8 crystals of four elements, formation energy, volume per atom, bulk modulus and shear modulus. All values calculated with MACE-MPA-0 in MACE.

```json
[
  {"crystal": "Ga2Cu2TeS3", "structure": "C2", "formation energy (eV/atom)": -0.47, "volume per atom (Å³)": 21.30, "bulk modulus (GPa)": 61.2, "shear modulus (GPa)": 25.81},
  {"crystal": "BiSbP2O10", "structure": "P-1", "formation energy (eV/atom)": -1.79, "volume per atom (Å³)": 13.75, "bulk modulus (GPa)": 63.6, "shear modulus (GPa)": 38.18},
  {"crystal": "GaBAsP", "structure": "R3m", "formation energy (eV/atom)": -0.08, "volume per atom (Å³)": 17.21, "bulk modulus (GPa)": 89.4, "shear modulus (GPa)": 47.92},
  {"crystal": "Li4Al3GaO8", "structure": "C2", "formation energy (eV/atom)": -2.69, "volume per atom (Å³)": 11.13, "bulk modulus (GPa)": 90.1, "shear modulus (GPa)": 51.23},
  {"crystal": "Fe3CoNi2Sn6", "structure": "Cmmm", "formation energy (eV/atom)": -0.09, "volume per atom (Å³)": 17.59, "bulk modulus (GPa)": 110.0, "shear modulus (GPa)": 56.31},
  {"crystal": "NiRuSiGe", "structure": "P1", "formation energy (eV/atom)": -0.41, "volume per atom (Å³)": 12.92, "bulk modulus (GPa)": 171.8, "shear modulus (GPa)": 74.16},
  {"crystal": "Ti2GeSnO8", "structure": "P-1", "formation energy (eV/atom)": -2.45, "volume per atom (Å³)": 10.90, "bulk modulus (GPa)": 193.2, "shear modulus (GPa)": 103.21},
  {"crystal": "Ti3Nb2C2N3", "structure": "Imm2", "formation energy (eV/atom)": -1.20, "volume per atom (Å³)": 10.33, "bulk modulus (GPa)": 279.8, "shear modulus (GPa)": 158.73}
]
```

Crystals with a higher shear modulus mostly have a smaller volume per atom. The tendency does not hold for Fe3CoNi2Sn6 and BiSbP2O10. Although the shear modulus of Fe3CoNi2Sn6 (56.31 GPa) is higher than that of BiSbP2O10 (38.18 GPa), its volume per atom (17.59 Å³) is larger than that of BiSbP2O10 (13.75 Å³). Ga2Cu2TeS3 has the largest volume per atom in the table (21.30 Å³), Ti3Nb2C2N3 the smallest (10.33 Å³).